Films that contain sulfur and their calculated electron affinity, surface energy, band gap and mean nearest-neighbour distance

The table below gives electron affinity, surface energy, band gap and mean nearest-neighbour distance for 13 films that contain sulfur. All values were obtained from PBE calculations carried out in VASP 6.6.1.

| crystal | crystal structure | film | electron affinity (eV) | surface energy (J/m²) | band gap (eV) | mean nearest-neighbour distance (Å) |
|---|---|---|---|---|---|---|
| CsLuS2(11-20) | R-3m | 4.0 Å | 2.1 | 0.282 | 2.853 | 2.829 |
| Zn3Cd2TeS4(11-20) | R3m | 4.1 Å | 3.5 | 0.135 | 2.502 | 2.349 |
| MgPbSeS(11-20) | R3m | 8.1 Å | 3.2 | 0.298 | 1.937 | 2.556 |
| ZnCdSeS(11-20) | R3m | 8.2 Å | 4.1 | 0.200 | 1.707 | 2.415 |
| Be2Cd2TeS3(11-20) | P3m1 | 7.8 Å | 3.7 | -0.170 | 1.643 | 2.274 |
| Cd5Se4S(11-20) | R3m | 8.7 Å | 4.4 | 0.266 | 1.402 | 2.597 |
| SnPbSeS(11-20) | R3m | 4.3 Å | 3.3 | 0.130 | 1.393 | 2.695 |
| Cd3TeSeS(010) | Imm2 | 6.6 Å | 4.1 | 0.272 | 1.221 | 2.621 |
| SnS2(001) | Fd-3m | 7.9 Å | 5.0 | 0.289 | 0.976 | 2.539 |
| SnPbTeS(11-20) | R3m | 8.8 Å | 3.6 | 0.173 | 0.959 | 2.768 |
| Ge4SnTe4S(11-20) | R3m | 6.3 Å | 4.3 | 0.316 | 0.669 | 2.654 |
| PtS(101) | P4_2/mmc | 9.2 Å | 5.1 | 0.772 | 0.321 | 2.285 |
| HfReTe2S2(110) | Imm2 | 10.5 Å | 4.4 | 0.326 | 0.181 | 2.519 |

Among these crystals, CsLuS2(11-20) has the largest band gap, 2.853 eV, and HfReTe2S2(110) the smallest, 0.181 eV. The electron affinity and the band gap broadly move in opposite directions: a larger electron affinity usually goes with a smaller band gap. Cd5Se4S(11-20) runs against this trend. Its electron affinity is larger than that of SnPbTeS(11-20) (4.4 eV against 3.6 eV), yet its band gap is larger (1.402 eV against 0.959 eV).